# Calculated minimum direct gap and mean nearest-neighbour distance of films with (11-20) faces that contain sulfur

This table lists the minimum direct gap and mean nearest-neighbour distance of 17 films with (11-20) faces that contain sulfur, calculated with PBEsol in VASP 6.6.1.

| crystal | crystal structure | film | minimum direct gap (eV) | mean nearest-neighbour distance (Å) |
|---|---|---|---|---|
| Zn2Cd2S3O(11-20) | – | 8 Å, O at the surface | 1.785 | 2.1538 |
| Be3HgSe2S2(11-20) | R3m | 7.3 Å | 1.744 | 2.1572 |
| In2CS(11-20) | R3m | 7.6 Å | 0.707 | 2.2343 |
| MgZn2S3(11-20) | R3m | 3.8 Å | 3.255 | 2.2617 |
| Zn5Se2S3(11-20) | R3m | 5.8 Å | 2.449 | 2.3035 |
| ZnAlPS(11-20) | R3m | 17.2 Å | 2.122 | 2.3042 |
| Zn2Cd2SeS3(11-20) | – | 8 Å, Se at the surface | 2.111 | 2.3481 |
| Zn5TeSe2S2(11-20) | R3m | 6.0 Å | 2.111 | 2.3514 |
| ZnHgSeS(11-20) | P3m1 | 10.1 Å | 1.052 | 2.4064 |
| MgHg2S3(11-20) | P3m1 | 6.2 Å | 1.446 | 2.4428 |
| MgCdSeS(11-20) | P3m1 | 10.4 Å | 1.985 | 2.4763 |
| Cd5TeS4(11-20) | R3m | 4.2 Å | 2.079 | 2.4811 |
| HgPbTeS(11-20) | R3m | 4.8 Å | 1.816 | 2.6451 |
| NaBiSeS(11-20) | R3m | 8.2 Å | 1.817 | 2.6574 |
| Cd5Te4S(11-20) | R3m | 9.0 Å | 1.396 | 2.6848 |
| YTlS2(11-20) | R-3m | 7.9 Å | 2.158 | 2.7089 |
| SrCa4S5(11-20) | R-3m | 6.1 Å | 1.444 | 2.7846 |

MgZn2S3(11-20) comes out on top for minimum direct gap with 3.255 eV, while In2CS(11-20) sits at the bottom with 0.707 eV. There is no clear connection between the mean nearest-neighbour distance and the minimum direct gap for these crystals.